# Point defects in crystals that contain iron compared by distance to the site's neighbours and change in volume per atom

The table below lists 9 point defects in crystals that contain iron with their distance to the site's neighbours and change in volume per atom, all calculated with SevenNet-l3i5 in SevenNet.

```
crystal    crystal structure                                             defect  mean distance to neighbours (Å)  change in volume (%)
MnFeNi5Pt               Pmm2                         Au-doped, cell of 32 atoms                             2.68                   0.5
FeOsSb3As                 Pm                                            8.33% P                             2.64                  -1.5
MnFe2Ni9                Cmmm                                           11.1% Ag                             2.64                   7.2
FeSi                   P2_13                         Ru-doped, cell of 32 atoms                             2.60                   1.4
Fe3Re               P6_3/mmc                                             25% Ti                             2.58                   1.0
Fe                       bcc                                           12.5% Hf                             2.55                  10.8
Fe3Ni2                P4/mmm                                           12.5% Co                             2.52                   0.3
Ga3Fe               P4_2/mnm                                           4.17% Ge                             2.42                  -0.1
FeN                    I-4m2  6.25% Se, +2.4% biaxial strain in the (001) plane                             2.27                   2.6
```

The distance to the site's neighbours does not follow the change in volume per atom in any obvious way here. The distance to the site's neighbours is largest for Au-doped MnFeNi5Pt (2.68 Å) and smallest for FeN with 6.25% Se (2.27 Å).